Computed shear modulus, bulk modulus and mean nearest-neighbour distance across crystals of space group Cm

The table below lists the shear modulus, bulk modulus and mean nearest-neighbour distance of 9 crystals of space group Cm, all calculated with PET-OMat-S in UPET.

| crystal | shear modulus (GPa) | bulk modulus (GPa) | mean nearest-neighbour distance (Å) |
|---|---|---|---|
| Ti3CrAlN5 | 148.1 | 242 | 2.03 |
| SiGe6C3 | 75.6 | 113 | 2.08 |
| Cs4Sb3As3 | 5.1 | 10 | 3.07 |
| Hf2SiC3 | 101.5 | 186 | 1.88 |
| CdNiTe2 | 7.5 | 45 | 2.59 |
| ZrHfSi3Ge | 74.2 | 117 | 2.60 |
| Ag2As2Te2SeS3 | 5.5 | 11 | 2.46 |
| Cs3K9Zn2Se8 | 8.3 | 17 | 3.00 |
| Hf2TaNb2CN4 | 120.2 | 263 | 2.18 |

Of all the entries, Ti3CrAlN5 shows the highest shear modulus (148.1 GPa) and Cs4Sb3As3 the lowest (5.1 GPa). As a rough rule in this table, the bulk modulus is higher for crystals whose shear modulus is higher, although not every pair follows it.

The trend breaks for Ti3CrAlN5 relative to Hf2TaNb2CN4, where a higher shear modulus (148.1 GPa rather than 120.2 GPa) comes with a bulk modulus that is lower, namely 242 GPa rather than 263 GPa. Taking only the 3 crystals that contain carbon, the average shear modulus is 99.1 GPa, compared with 41.5 GPa for those that do not.